# Calculated change in volume per atom and distance to the site's neighbours of point defects in crystals that contain oxygen

Each of the 17 point defects in crystals that contain oxygen below was calculated with MACE-MPA-0 in MACE 0.3.16, and the table gives the resulting change in volume per atom and distance to the site's neighbours.

| crystal | crystal structure | defect | change in volume (%) | mean distance to neighbours (Å) |
|---|---|---|---|---|
| GaPbBO4 | Pnma | Si-doped, cell of 28 atoms | −3.381 | 1.837 |
| GeSnO4 | Cmmm | Si-doped, cell of 24 atoms | −2.152 | 1.846 |
| Li2TaNbO6 | R3 | Re-doped, cell of 40 atoms | −0.321 | 1.961 |
| ScAl3O6 | R3 | 16.7% N | 2.469 | 1.985 |
| KTaO3 | cubic perovskite | 4.17% N | 0.451 | 1.986 |
| Au2O3 | Fdd2 | 16.7% N | 1.022 | 1.989 |
| HfTiAl4O10 | Amm2 | 10% N | 0.386 | 2.047 |
| MgCu2O3 | Pmmn | Fe-doped, cell of 48 atoms | 0.423 | 2.077 |
| MnCO3 | R-3c | Ni-doped, cell of 40 atoms | −1.890 | 2.144 |
| TiTaO4 | I4_1md | Mn-doped, cell of 36 atoms | 1.290 | 2.171 |
| HfO2 | Pca2_1 | 25% Zr | 1.342 | 2.188 |
| ZnAl2O4 | spinel | Pb-doped, cell of 28 atoms | 5.417 | 2.210 |
| CdO | wurtzite | 12.5% Ag, −1% biaxial strain in the (0001) plane | 0.318 | 2.240 |
| Bi2SeO2 | I4/mmm | N-doped, cell of 25 atoms | 1.949 | 2.287 |
| BaPbO3 | I4/mcm | 8.33% F | 2.577 | 2.342 |
| TiV3O8 | Cmmm | P-doped, cell of 24 atoms | 13.559 | 2.362 |
| Sr2In2O5 | Ima2 | 10% P | 10.134 | 2.605 |

The distance to the site's neighbours and the change in volume per atom tend to go together. A larger distance to the site's neighbours usually comes with a larger change in volume per atom. Compare CdO with 12.5% Ag and ScAl3O6 with 16.7% N: the distance to the site's neighbours is 2.240 Å for CdO with 12.5% Ag and 1.985 Å for ScAl3O6 with 16.7% N, while the change in volume per atom is 0.318 % and 2.469 %. So here the larger distance to the site's neighbours goes with the smaller change in volume per atom. The tendency also breaks for Ni-doped MnCO3 and KTaO3 with 4.17% N. The distance to the site's neighbours is larger for Ni-doped MnCO3 (2.144 Å) than for KTaO3 with 4.17% N (1.986 Å), yet the change in volume per atom is smaller for Ni-doped MnCO3 (−1.890 %) than for KTaO3 with 4.17% N (0.451 %). The distance to the site's neighbours ranges from 1.837 Å for Si-doped GaPbBO4 up to 2.605 Å for Sr2In2O5 with 10% P. A similar distance to the site's neighbours does not mean a similar change in volume per atom: BaPbO3 with 8.33% F and P-doped TiV3O8 have distances to the site's neighbours of 2.342 Å and 2.362 Å but changes in volume per atom of 2.577 % and 13.559 %.